Using SevenNet with SevenNet-l3i5+D3(BJ), we computed the formation energy, mean nearest-neighbour distance and density of 15 crystals that contain oxygen, and the table reports the results.

| crystal | formation energy (eV/atom) | mean nearest-neighbour distance (Å) | density (g/cm³) |
|---|---|---|---|
| BaPbSO (R3m) | -1.60 | 2.7370 | 6.7 |
| BaSrTiSnO6 (I-4) | -2.77 | 2.1393 | 6.1 |
| K3NaTa2Nb2O12 (P-4m2) | -2.60 | 2.1366 | 5.6 |
| Zr2TiO6 (P-3m1) | -3.16 | 2.1275 | 5.7 |
| MgZnO2 (R-3m) | -2.10 | 2.1169 | 5.2 |
| HfSnO4 (P2_1/c) | -2.65 | 2.0750 | 8.0 |
| La2ScAlO6 (P4/mmm) | -3.41 | 2.0732 | 6.1 |
| ZrTiO4 (C2) | -3.18 | 1.9447 | 4.3 |
| Sc2AlGaO6 (P-6m2) | -3.06 | 1.9429 | 4.4 |
| AlInO3 (R3c) | -2.33 | 1.9376 | 6.1 |
| Li8HfO6 (R-3) | -2.36 | 1.9241 | 4.2 |
| CuScO2 (P6_3/mmc) | -2.38 | 1.9012 | 4.6 |
| Nb2O5 (Pmmn) | -2.50 | 1.8789 | 4.4 |
| ZrSiO4 (F-43m) | -2.92 | 1.6875 | 2.1 |
| HfSi3O8 (P3m1) | -2.85 | 1.6412 | 2.7 |

The values of the mean nearest-neighbour distance span a range between HfSi3O8, at 1.6412 Å, and BaPbSO, at 2.7370 Å. As a rule, though not without exceptions, the crystals with the higher densities also show the larger mean nearest-neighbour distances. An example that departs from the trend is AlInO3. Its density of 6.1 g/cm³ lies above the 5.2 g/cm³ of MgZnO2, yet its mean nearest-neighbour distance is smaller: 1.9376 Å against 2.1169 Å.